For 8 crystals of space group C2/m, density, mean nearest-neighbour distance and formation energy were calculated with PBE using VASP. The results are listed below. Unlike the other columns, mean atomic mass follows from the formula alone.

```
crystal,density (g/cm³),mean nearest-neighbour distance (Å),mean atomic mass (u),formation energy (eV/atom)
MgTiCu2O4,4.67,1.89,33,-2.0044
AlGa4N5,6.58,2.09,38,-0.2207
MgZn2Cd2O5,6.61,2.15,46,-1.4075
Zr3HfS8,4.80,2.61,59,-1.2638
Zn2Hg2PbO5,9.78,2.15,82,-0.6833
TiNbMo2,8.43,2.72,83,-0.0714
BaGe2Pb,7.05,3.03,122,-0.2757
W4Mo,17.15,2.75,166,-0.0001
```

In most pairs of crystals, the one with the higher density also has the higher mean atomic mass. Zn2Hg2PbO5 and BaGe2Pb run against this tendency. Zn2Hg2PbO5 has the higher density, 9.78 g/cm³ against 7.05 g/cm³, yet its mean atomic mass is lower: 82 u against 122 u. Density is mean atomic mass over volume per atom. For BaGe2Pb the mean atomic mass is higher than for Zn2Hg2PbO5, but the volume per atom is larger as well, 28.850 Å³ against 13.907 Å³. That makes BaGe2Pb the less dense of the two. At the top of the density range is W4Mo with 17.15 g/cm³. At the bottom is MgTiCu2O4 with 4.67 g/cm³. The calculations do not establish that all listed crystals can be made. Some exist only on paper.